### Comparing density, lattice parameter a and minimum direct gap across crystals with the fluorite structure

The table gives calculated density, lattice parameter a and minimum direct gap for 9 crystals with the fluorite structure. The calculations were done in SIESTA at the optB88-vdW level.

| crystal | density (g/cm³) | a (Å) | minimum direct gap (eV) |
|---|---|---|---|
| SrF2 | 4.21 | 5.832 | 6.8 |
| HgF2 | 8.96 | 5.612 | 1.3 |
| CdF2 | 6.14 | 5.460 | 3.5 |
| PbF2 | 7.59 | 5.988 | 4.5 |
| ZrO2 | 6.10 | 5.119 | 3.7 |
| CaCl2 | 2.45 | 6.697 | 5.1 |
| SrCl2 | 3.08 | 6.992 | 5.6 |
| PbCl2 | 5.29 | 7.040 | 3.7 |
| BaCl2 | 3.52 | 7.324 | 5.7 |

When we compare the density with the minimum direct gap, we see that a higher density usually comes with a smaller minimum direct gap. SrF2 and CaCl2 depart from this pattern. The density is higher for SrF2 (4.21 g/cm³) than for CaCl2 (2.45 g/cm³), yet the minimum direct gap of SrF2, at 6.8 eV, is larger than the 5.1 eV found for CaCl2. The density ranges from 2.45 g/cm³ for CaCl2 up to 8.96 g/cm³ for HgF2.